Electron affinity, ionisation energy and minimum direct gap of films that contain germanium from calculation

For 11 films that contain germanium, we calculated the electron affinity, ionisation energy and minimum direct gap with PBEsol, using VASP 6.6.1. The results are given below.

| crystal | crystal structure | film | electron affinity (eV) | ionisation energy (eV) | minimum direct gap (eV) |
|---|---|---|---|---|---|
| SiGeO4(010) | Pc | 14.2 Å | 5.14 | 8.051 | 2.9 |
| ZnCd3Ge4N8(010) | – | 14 Å, Zn at the surface | 5.10 | 6.153 | 1.1 |
| BeGeAs2(11-20) | R3m | 3.8 Å | 4.47 | 5.346 | 1.3 |
| MgGeAsP(11-20) | R3m | 4.0 Å | 4.28 | 5.539 | 1.3 |
| Ge2TeS(010) | Cm | 11.9 Å | 4.12 | 4.800 | 0.8 |
| Ge4SnTe2S3(11-20) | R3m | 8.1 Å | 4.07 | 4.816 | 0.9 |
| SiGe2Sn(10-10) | P6_3mc | 14.3 Å, H-capped | 4.01 | 4.276 | 0.3 |
| GeSn4Te2S3(010) | R3m | 8.3 Å | 3.84 | 4.621 | 0.9 |
| Si2GeSn(11-20) | R3m | 10.2 Å, H-capped | 3.62 | 4.465 | 0.8 |
| GeSnTe2(110) | P4/mmm | 6.1 Å | 3.61 | 3.955 | 0.5 |
| HfGeO4(101) | I4_1/a | 13.2 Å | 2.84 | 6.245 | 3.5 |

The minimum direct gap is largest for HfGeO4(101) (3.5 eV) and smallest for SiGe2Sn(10-10) (0.3 eV). Crystals with a larger minimum direct gap tend to have a higher ionisation energy as well. The trend does not hold for BeGeAs2(11-20) and ZnCd3Ge4N8(010). Although the minimum direct gap of BeGeAs2(11-20) is larger (1.3 eV compared with 1.1 eV), its ionisation energy is lower, at 5.346 eV against 6.153 eV. The 5 crystals that contain tin have a mean minimum direct gap of 0.7 eV, compared with 1.8 eV for the others.